Calculations with PBEsol, performed in VASP, provide the distance to the site's neighbours and density of states near the Fermi level of the 7 point defects in crystals that contain aluminium shown below.

```
crystal   crystal structure                      defect  mean distance to neighbours (Å)  DOS within 0.4 eV of the Fermi level (states/eV per atom)
AlIr              CsCl type  Mn-doped, cell of 32 atoms                            2.510                                                       0.18
Li3Al2                 R-3m                      25% Zn                            2.888                                                       0.24
ZrAl3                I4/mmm                     12.5% Y                            2.941                                                       0.26
TiAlNiRu               P4mm                      25% Sc                            2.793                                                       0.39
Al4CoNi3               R-3m  Cu-doped, cell of 32 atoms                            2.512                                                       0.47
Al2CoRu                R-3m                    6.25% Sn                            2.588                                                       0.60
TiAl                 P4/mmm                      25% Zr                            2.862                                                       0.85
```

Among these crystals, ZrAl3 with 12.5% Y shows the largest distance to the site's neighbours (2.941 Å), while Mn-doped AlIr shows the smallest (2.510 Å). No clear relation between the density of states near the Fermi level and the distance to the site's neighbours is apparent in this table.